For 18 films with (11-20) faces, the ionisation energy, mean nearest-neighbour distance and band gap were computed with PBE using VASP, and the results are collected in the following table.

| crystal | crystal structure | film | ionisation energy (eV) | mean nearest-neighbour distance (Å) | band gap (eV) |
|---|---|---|---|---|---|
| Al2O3(11-20) | R-3 | 4.8 Å | 6.896 | 1.75 | 3.39 |
| ScInO3(11-20) | R3c | 10.9 Å | 6.563 | 2.07 | 1.97 |
| ZnS(11-20) | R3m | 7.7 Å | 6.158 | 2.29 | 2.54 |
| Mg4CdSe5(11-20) | R3m | 8.5 Å | 6.059 | 2.55 | 2.27 |
| Zn2Cd2HgS5(11-20) | R3m | 4.1 Å | 5.978 | 2.38 | 2.00 |
| Cd4HgS5(11-20) | R3m | 4.2 Å | 5.899 | 2.48 | 1.87 |
| AlGaAsN(11-20) | R3m | 3.6 Å | 5.585 | 1.98 | 2.03 |
| Cd3Te2Se(11-20) | P3m1 | 6.9 Å | 5.405 | 2.73 | 1.42 |
| CsRbICl(11-20) | R3m | 5.1 Å | 5.319 | 3.29 | 3.75 |
| HfZnSb2(11-20) | R3m | 4.5 Å | 4.971 | 2.71 | 0.59 |
| In2CS(11-20) | R3m | 7.7 Å | 4.920 | 2.26 | 0.55 |
| Ga2SbP(11-20) | R3m | 6.2 Å | 4.906 | 2.45 | 0.18 |
| Ge2SnTe2Se(11-20) | P3m1 | 6.3 Å | 4.844 | 2.68 | 0.61 |
| Mg3ZnO4(11-20) | R-3m | 6.0 Å | 4.815 | 2.01 | 1.40 |
| MgSiN2(11-20) | R3m | 9.3 Å | 4.733 | 1.78 | 1.54 |
| Al2SbP(11-20) | R3m | 16.6 Å | 4.730 | 2.45 | 0.50 |
| Ge4SnTe4S(11-20) | R3m | 4.2 Å | 4.714 | 2.71 | 0.79 |
| GaAlSb2(11-20) | R3m | 11.0 Å | 4.664 | 2.68 | 0.59 |

A broad positive relation between ionisation energy and band gap is observed: a higher ionisation energy mostly goes with a larger band gap. Compare ScInO3(11-20) and CsRbICl(11-20): the ionisation energy is higher for ScInO3(11-20) (6.563 eV against 5.319 eV), whereas the band gap of ScInO3(11-20) is smaller (1.97 eV against 3.75 eV). This does not follow the tendency. For the subset of 4 crystals that contain antimony, the average band gap amounts to 0.46 eV, whereas the other crystals average 1.87 eV.